In this experiment 13 point defects in crystals that contain germanium were calculated with r2SCAN in VASP 6.6.1, and their change in volume per atom, distance to the site's neighbours and maximum gap near the Fermi level are set out below.

| crystal | crystal structure | defect | change in volume (%) | mean distance to neighbours (Å) | max. gap near the Fermi level (eV) |
|---|---|---|---|---|---|
| PbGeO3 | cubic perovskite | 25% Ga | 1.361 | 2.6446 | 0.4 |
| Si2GeSn | R3m | As-doped, cell of 28 atoms | -0.939 | 2.4364 | 0.5 |
| SiGe | Cm | In-doped, cell of 30 atoms | 1.895 | 2.5667 | 0.5 |
| MgGeP2 | I-42d | Bi-doped, cell of 32 atoms | 2.916 | 2.6711 | 0.7 |
| Ge2TeSe | R3m | Br-doped, cell of 28 atoms | -1.279 | 3.1282 | 0.7 |
| MgZnGeO4 | Imma | Cu-doped, cell of 28 atoms | -0.156 | 2.0821 | 0.8 |
| CsGeI3 | R3m | 16.7% S | -10.018 | 2.3329 | 0.8 |
| ZnGeP2 | I-42d | 25% Au | 0.907 | 2.3958 | 1.0 |
| Ge3SnO8 | Cmmm | F-doped, cell of 24 atoms | 3.614 | 2.1063 | 1.4 |
| TiSi2GeO8 | Immm | N-doped, cell of 36 atoms | 0.703 | 1.8873 | 1.7 |
| GeSn3O8 | Immm | H-doped, cell of 24 atoms | 2.425 | 2.1607 | 2.0 |
| SiGe2SnO8 | C2/m | 6.25% Cl | 11.268 | 2.3775 | 2.1 |
| Si2GeN4 | Imma | O-doped, cell of 28 atoms | 1.046 | 2.0179 | 2.3 |

On the whole, the maximum gap near the Fermi level is smaller where the distance to the site's neighbours is larger. A departure from this is found for SiGe2SnO8 with 6.25% Cl and Cu-doped MgZnGeO4. Although the distance to the site's neighbours of SiGe2SnO8 with 6.25% Cl is larger (2.3775 Å versus 2.0821 Å), its maximum gap near the Fermi level is larger (2.1 eV versus 0.8 eV). The same holds for Bi-doped MgGeP2 relative to As-doped Si2GeSn. Its distance to the site's neighbours is larger (2.6711 Å against 2.4364 Å), while its maximum gap near the Fermi level is larger (0.7 eV against 0.5 eV). For the 6 crystals that contain oxygen, the mean distance to the site's neighbours comes to 2.2098 Å. The remaining crystals average 2.5070 Å. Similar values of distance to the site's neighbours need not imply similar values of maximum gap near the Fermi level: ZnGeP2 with 25% Au and SiGe2SnO8 with 6.25% Cl have 2.3958 Å and 2.3775 Å, but 1.0 eV and 2.1 eV.